Computed defect formation energy, outward shift of the neighbours and maximum shift of a host atom for a set of silicon vacancies

We collect here the defect formation energy, outward shift of the neighbours and maximum shift of a host atom of 17 silicon vacancies. Each value was computed with PET-OMat-S using UPET.

| crystal | crystal structure | defect | defect formation energy (eV) | mean outward shift of neighbours (Å) | max. shift of a host atom (Å) |
|---|---|---|---|---|---|
| HfTi2Si3C6 | P31m | Si vacancy, cell of 35 atoms | 6.76 | 0.3 | 0.5 |
| Si3Sn2C5 | R3m | Si vacancy (site 3 of 3), cell of 29 atoms | 6.52 | 0.4 | 0.5 |
| Si5Ge3 | Amm2 | Si vacancy (site 1 of 4), cell of 31 atoms | 3.00 | −0.2 | 0.4 |
| Si7C | P-4m2 | Si vacancy (site 1 of 4), cell of 31 atoms | 3.05 | −0.3 | 0.4 |
| Si2CO6 | C2 | Si vacancy, cell of 35 atoms | 14.19 | −0.1 | 0.4 |
| SiGe | P3m1 | Si vacancy (site 3 of 4), cell of 31 atoms | 2.63 | −0.1 | 0.4 |
| Si3Ge3C2 | P3m1 | Si vacancy (site 1 of 3), cell of 31 atoms | 2.22 | 0.1 | 0.4 |
| ZrNiRuSi2 | I-4m2 | Si vacancy, cell of 24 atoms | 2.86 | −0.2 | 0.4 |
| NbSiC2 | P3m1 | Si vacancy (site 2 of 2), cell of 31 atoms | 5.40 | 0.3 | 0.3 |
| Ge2SiN4 | P2_1/m | Si vacancy, cell of 27 atoms | 11.23 | 0.1 | 0.3 |
| Si5Ge6Sn | Cm | Si vacancy (site 2 of 5), cell of 35 atoms | 2.58 | −0.2 | 0.2 |
| SiGe3 | P3m1 | Si vacancy (site 1 of 3), cell of 35 atoms | 2.48 | −0.2 | 0.2 |
| Zr2SiC | Pmc2_1 | Si vacancy, cell of 31 atoms | 0.87 | 0.1 | 0.2 |
| Pd2Si | Pnma | Si vacancy, cell of 23 atoms | −0.13 | 0.0 | 0.2 |
| W2Si3Ge | Amm2 | Si vacancy (next to 3 Ge, 2 Si and 5 W), cell of 35 atoms | 1.64 | 0.0 | 0.2 |
| W2MoSi6 | C2/m | Si vacancy (next to 2 Mo, 5 Si and 3 W), cell of 26 atoms | 2.25 | 0.0 | 0.1 |
| ZrSi | Cmcm | Si vacancy, cell of 23 atoms | 2.46 | 0.0 | 0.1 |

In most cases, a higher defect formation energy goes with a larger maximum shift of a host atom. A counterexample is found in the Si vacancy in NbSiC2 and the Si vacancy in SiGe. With 5.40 eV against 2.63 eV, the Si vacancy in NbSiC2 has the higher defect formation energy. With 0.3 Å against 0.4 Å, its maximum shift of a host atom is still smaller than that of the Si vacancy in SiGe. The comparison of the Si vacancy in Ge2SiN4 with the Si vacancy in Si5Ge3 gives a further counterexample. Although the Si vacancy in Ge2SiN4 has a higher defect formation energy than the Si vacancy in Si5Ge3 (11.23 eV against 3.00 eV), its maximum shift of a host atom is smaller (0.3 Å against 0.4 Å). Of the crystals listed, the Si vacancy in Si2CO6 has the highest defect formation energy, at 14.19 eV. The lowest defect formation energy belongs to the Si vacancy in Pd2Si, at −0.13 eV. The Si vacancy in SiGe and the Si vacancy in Si5Ge6Sn have nearly the same defect formation energy, 2.63 eV and 2.58 eV. Their maximum shifts of a host atom differ clearly, at 0.4 Å and 0.2 Å.

Only neutral defects are treated. The reference for the exchanged atoms is the pure elements.